**Crystals of space group P-43m that contain carbon: density and lattice parameter a**

We calculated the density and lattice parameter a for 9 crystals of space group P-43m that contain carbon, using SevenNet-0 in SevenNet, and collected the results in the table that follows. We didn't calculate the mean atomic mass. You can read it off the chemical formula.

```
crystal  density (g/cm³)  a (Å)  mean atomic mass (u)
Ge3Sn4C            5.659   5.91                 88.09
GePb4C3            8.629   5.65                117.18
GeSn4C3            6.446   5.32                 72.94
Si4Ge3C            3.857   5.28                 42.78
ZrSn3C4            6.241   5.09                 61.92
Si4GeC3            3.614   4.67                 27.63
SiGe3C4            5.190   4.55                 36.75
Ge3C5              5.636   4.34                 34.74
GeC7               4.816   3.78                 19.59
```

The mean atomic mass and the lattice parameter a go the same way on the whole, in that the higher the one, the larger the other, as a rule rather than without fail. The tendency does not hold for every pair. GePb4C3 has the higher mean atomic mass (117.18 u against 88.09 u for Ge3Sn4C), yet its lattice parameter a of 5.65 Å is smaller than that of Ge3Sn4C, at 5.91 Å.

If you split the table, the 3 crystals that contain tin come to a mean lattice parameter a of 5.44 Å, and the rest to 4.71 Å. Of all the crystals here, the lattice parameter a is largest for Ge3Sn4C (5.91 Å) and smallest for GeC7 (3.78 Å).